We report the density, volume per atom and formation energy of 17 crystals that contain ruthenium, calculated at the r2SCAN level with the unnamed plane-wave code. The mean atomic mass is set by the formula, not by the calculations.

```
crystal                 density (g/cm³)  volume per atom (Å³)  mean atomic mass (u)  formation energy (eV/atom)
In3Ru2Pb (Pmma)                     9.6                  21.7                125.63                        0.01
TaNbRu2 (P4/mmm)                   12.5                  15.9                119.00                       −0.33
Ta2AlRu3 (P4/mmm)                  12.8                  14.9                115.35                       −0.61
TaAlRu2 (Heusler)                  11.7                  14.5                102.52                       −0.83
CuRuMo2 (Cmmm)                     10.5                  14.1                 89.13                        0.16
VRu3 (P6_3/mmc)                    11.0                  13.4                 88.54                       −0.12
TiTa2RuPb4O12 (I4/mmm)              9.9                  12.9                 76.58                       −2.17
ScGa2Ru (Heusler)                   7.8                  15.3                 71.37                       −0.57
Pd2PtRuSi8 (Pmm2)                   6.5                  15.6                 61.14                       −0.31
IrRuO4 (I4_1md)                     9.4                  10.5                 59.55                       −1.08
Pd3RuSi8 (Pm-3m)                    5.8                  15.5                 53.75                       −0.24
CoPd2RuSi8 (R-3m)                   5.6                  14.7                 49.79                       −0.28
Ti4Ni3RuSi4 (Pm)                    6.0                  13.3                 48.41                       −0.85
Al4Ni3Ru (Im-3m)                    6.6                  12.2                 48.13                       −0.71
SrRuO3 (Cmcm)                       6.5                  12.0                 47.34                       −1.96
Al4CuRu (I422)                      5.0                  15.2                 45.42                       −0.33
Sc3RuC4 (Immm)                      5.1                  11.5                 35.50                       −0.66
```

The density and the mean atomic mass broadly rise together: where the density is higher, the mean atomic mass is mostly higher. TaAlRu2 and In3Ru2Pb go against this trend: TaAlRu2 has the higher density of the two (11.7 g/cm³ against 9.6 g/cm³), yet its mean atomic mass is lower (102.52 u against 125.63 u). What makes In3Ru2Pb less dense than TaAlRu2, even with heavier atoms, is the volume per atom, 21.7 Å³ compared with 14.5 Å³. Likewise, Al4Ni3Ru combines a higher density than Pd3RuSi8 (6.6 g/cm³ compared with 5.8 g/cm³) with a mean atomic mass that is lower (48.13 u compared with 53.75 u). Density is mean atomic mass over volume per atom, so the larger volume per atom of Pd3RuSi8 (15.5 Å³ against 12.2 Å³ for Al4Ni3Ru) makes it the less dense crystal despite its heavier atoms.